## Films with (100) faces: surface energy, mean nearest-neighbour distance and work function

Calculations with PBE in VASP were performed for 9 films with (100) faces, and the resulting surface energy, mean nearest-neighbour distance and work function are collected in the table below.

```
crystal         crystal structure    film  surface energy (J/m²)  mean nearest-neighbour distance (Å)  work function (eV)
Ti3CN2(100)                P2_1/m  15.7 Å                   2.92                                2.055                 3.9
WSi2(100)                  I4/mmm   4.8 Å                   2.63                                2.559                 5.0
Al5Co2Rh3(100)               C2/m  12.0 Å                   2.21                                2.482                 4.5
TaNi3(100)                   Pmmn   4.3 Å                   2.18                                2.455                 4.9
Zr5HfN6(100)                 C2/m  13.8 Å                   1.41                                2.237                 2.2
LiCu3(100)                 I4/mmm   9.1 Å                   1.09                                2.505                 3.8
AuSn2Pb2(100)                Aea2   6.9 Å                   0.40                                2.801                 3.8
Ba4BiSb(100)                 I4mm   8.0 Å                   0.39                                3.578                 2.6
SnSb(100)                   I-4m2   9.1 Å                   0.28                                3.027                 4.3
```

The highest surface energy in the table is found for Ti3CN2(100) (2.92 J/m²), the lowest for SnSb(100) (0.28 J/m²). A larger mean nearest-neighbour distance tends to go with a lower surface energy in this table. WSi2(100) and Zr5HfN6(100) run against this tendency. Although WSi2(100) has the larger mean nearest-neighbour distance (2.559 Å, compared with 2.237 Å for Zr5HfN6(100)), its surface energy of 2.63 J/m² is higher than the 1.41 J/m² of Zr5HfN6(100). Al5Co2Rh3(100) and LiCu3(100) have nearly the same mean nearest-neighbour distance (2.482 Å and 2.505 Å), but clearly different values of the surface energy (2.21 J/m² and 1.09 J/m²).